This table gathers calculated lattice parameter c, density and lattice parameter b for 6 crystals of space group Pmm2 that contain phosphorus. The calculations were done in VASP 6.6.1 with TPSS.

```
crystal  c (Å)  density (g/cm³)   b (Å)
BaPbPBr   8.12              4.1  5.2515
AlGaSbP   5.84              4.2  4.1190
AlInAsP   5.83              4.2  4.1235
BaPbPI    8.51              4.2  5.2496
GaInAsP   5.86              4.9  4.1183
InBAsP    5.86              5.0  3.7867
```

InBAsP has the highest density here, 5.0 g/cm³, while BaPbPBr has the lowest density, 4.1 g/cm³. Crystals with a higher density mostly have a smaller lattice parameter b.